The table below lists the density of states near the Fermi level and maximum atomic spin moment of 6 films that contain iron, all calculated with r2SCAN in VASP. The structures used here were relaxed beforehand with a different method, PBE.

| crystal | crystal structure | film | DOS within 0.2 eV of the Fermi level (states/eV per atom) | max. spin moment of an atom (μB) |
|---|---|---|---|---|
| LiFeAs(100) | P4/nmm | 5.7 Å | 0.571 | 2.61 |
| Fe2SiGe(100) | P2_1 | 13.7 Å | 0.659 | 2.54 |
| Fe2As(100) | P4/nmm | 9.2 Å | 0.731 | 2.95 |
| FePd(11-20) | R-3m | 6.8 Å | 0.803 | 3.28 |
| Fe3Pd(111) | Cu3Au type | 8.6 Å | 1.122 | 3.15 |
| Fe3Pt(111) | – | 9 Å, Fe at the surface | 1.164 | 3.17 |

The largest maximum atomic spin moment belongs to FePd(11-20), at 3.28 μB. At the other end sits Fe2SiGe(100), whose maximum atomic spin moment of 2.54 μB is the smallest in the table. Next, compare density of states near the Fermi level and maximum atomic spin moment. In this table, a higher density of states near the Fermi level usually goes along with a larger maximum atomic spin moment. Looking closely, Fe2SiGe(100) and LiFeAs(100) do not fit the pattern. The density of states near the Fermi level is 0.659 states/eV per atom for Fe2SiGe(100) and 0.571 states/eV per atom for LiFeAs(100), while the maximum atomic spin moment is 2.54 μB for Fe2SiGe(100) and 2.61 μB for LiFeAs(100), so the maximum atomic spin moment of Fe2SiGe(100) is smaller.